## Table of band gap and formation energy for crystals of space group Cm that contain aluminium

I ran PBEsol calculations in GPAW for 13 crystals of space group Cm that contain aluminium, and the table collects the resulting band gap and formation energy.

```json
[
  {"crystal": "Al3In2As2P3", "band gap (eV)": 0.96, "formation energy (eV/atom)": -0.39},
  {"crystal": "AlIn3SbAsP2", "band gap (eV)": 0.22, "formation energy (eV/atom)": -0.20},
  {"crystal": "Ti2TaNbAl8", "band gap (eV)": 0.00, "formation energy (eV/atom)": -0.37},
  {"crystal": "Sc2Al3InN6", "band gap (eV)": 1.68, "formation energy (eV/atom)": -1.21},
  {"crystal": "AlIn4Sb5", "band gap (eV)": 0.00, "formation energy (eV/atom)": -0.09},
  {"crystal": "Al4SbAs2P", "band gap (eV)": 0.81, "formation energy (eV/atom)": -0.36},
  {"crystal": "Al2InP3", "band gap (eV)": 1.70, "formation energy (eV/atom)": -0.45},
  {"crystal": "Al3Ga2InTe6", "band gap (eV)": 0.00, "formation energy (eV/atom)": -0.26},
  {"crystal": "Al2GaIn5Sb8", "band gap (eV)": 0.00, "formation energy (eV/atom)": 0.01},
  {"crystal": "AlInB4P3N3", "band gap (eV)": 0.00, "formation energy (eV/atom)": -0.25},
  {"crystal": "Al6Sb5As", "band gap (eV)": 0.91, "formation energy (eV/atom)": -0.16},
  {"crystal": "Al3InBi3As", "band gap (eV)": 0.00, "formation energy (eV/atom)": 0.00},
  {"crystal": "Al8Si3C3", "band gap (eV)": 0.00, "formation energy (eV/atom)": 0.12}
]
```

The band gap and the formation energy broadly run in opposite directions here. A larger band gap usually means a lower formation energy, though not in every case. An example that does not fit is Al6Sb5As against Ti2TaNbAl8: 0.91 eV against 0.00 eV in band gap, but −0.16 eV/atom against −0.37 eV/atom in formation energy, so the formation energy of Al6Sb5As is higher.

One thing to be aware of is that PBEsol band gaps are usually smaller than measured band gaps.